Here we look at 10 crystals with the cubic perovskite structure. For each one, PBE calculations in CP2K gave the longitudinal speed of sound, elastic constant C12 and formation energy shown in the table.

| crystal | longitudinal speed of sound (km/s) | C12 (GPa) | formation energy (eV/atom) |
|---|---|---|---|
| BaMoO3 | 6.563 | 115.36 | -2.376 |
| BaTiO3 | 7.203 | 101.71 | -3.088 |
| BaNbO3 | 6.678 | 95.27 | -2.826 |
| CaNbO3 | 7.648 | 89.41 | -2.721 |
| PbZrO3 | 5.806 | 87.56 | -2.450 |
| BaZrO3 | 6.705 | 78.87 | -3.284 |
| GeSnO3 | 6.345 | 78.46 | -0.851 |
| SrHfSe3 | 4.222 | 34.86 | -1.462 |
| CsHgCl3 | 3.053 | 19.24 | -1.243 |
| LiSrH3 | 6.018 | 9.29 | -0.526 |

As a rule, the higher the longitudinal speed of sound, the lower the formation energy, though not without exceptions. BaZrO3 and CaNbO3 break the rule: CaNbO3 has a higher longitudinal speed of sound (7.648 km/s against 6.705 km/s) and still a higher formation energy (-2.721 eV/atom against -3.284 eV/atom). GeSnO3 and PbZrO3 also break the trend. Of the two, GeSnO3 has the higher longitudinal speed of sound, 6.345 km/s compared with 5.806 km/s, yet its formation energy, -0.851 eV/atom, is higher than that of PbZrO3, -2.450 eV/atom. The 7 crystals that contain oxygen have a mean formation energy of -2.514 eV/atom, the others one of -1.077 eV/atom.